## Calculated distance to the site's neighbours, change in volume per atom and substitution energy of point defects in crystals that contain rhodium

For 16 point defects in crystals that contain rhodium, the table gives the distance to the site's neighbours, change in volume per atom and substitution energy as calculated with PET-OMAD-S in UPET.

| crystal | crystal structure | defect | mean distance to neighbours (Å) | change in volume (%) | substitution energy (eV) |
|---|---|---|---|---|---|
| Rh3IrO8 | C2/m | In-doped, cell of 24 atoms | 2.0924 | 3.2 | -0.510 |
| AlRh3 | P6_3/mmc | Cd-doped, cell of 24 atoms | 2.7247 | 1.6 | 2.494 |
| Rh | fcc | Au-doped, cell of 27 atoms | 2.7158 | 0.9 | 0.594 |
| LiRh2Si2 | P4/mbm | Ge-doped, cell of 30 atoms | 2.6176 | 0.7 | 0.654 |
| CuRh2Se4 | spinel | Pt-doped, cell of 28 atoms | 2.4989 | 0.7 | 0.025 |
| RhTe2 | Pa-3 | I-doped, cell of 24 atoms | 2.8518 | 0.6 | 0.561 |
| Hf3Rh3Si2Ge | P-6 | Ga-doped, cell of 27 atoms | 2.6190 | 0.5 | 0.721 |
| Rh3W | P6_3/mmc | Ta-doped, cell of 24 atoms | 2.7170 | 0.4 | -1.340 |
| Al3Rh2Ir | Cmmm | Ge-doped, cell of 24 atoms | 2.5628 | 0.4 | 1.577 |
| Co3RhSi4 | R3 | Ir-doped, +1.6% biaxial strain in the (0001) plane, cell of 32 atoms | 2.6150 | 0.1 | 0.324 |
| InRh | CsCl type | Cd-doped, cell of 32 atoms | 2.7901 | -0.1 | 0.270 |
| Rh2IrSn | I4/mmm | Ru-doped, cell of 32 atoms | 2.7576 | -0.1 | 0.074 |
| ScRh3B | Pm-3m | C-doped, cell of 35 atoms | 2.0050 | -0.3 | 0.897 |
| Rh3Sn2S2 | R-3m | P-doped, cell of 28 atoms | 2.2797 | -0.3 | 0.160 |
| NbRh | P4/mmm | Mo-doped, cell of 32 atoms | 2.7496 | -0.4 | 0.346 |
| Ca3Rh4Sn13 | Pm-3n | Al-doped, cell of 40 atoms | 3.2709 | -0.5 | 0.315 |

Highest value of substitution energy: Cd-doped AlRh3, 2.494 eV. Lowest value: Ta-doped Rh3W, -1.340 eV. The substitution energy does not follow the change in volume per atom in any evident way in this table. Convention: neutral defects, with energies for atoms exchanged with the pure elements.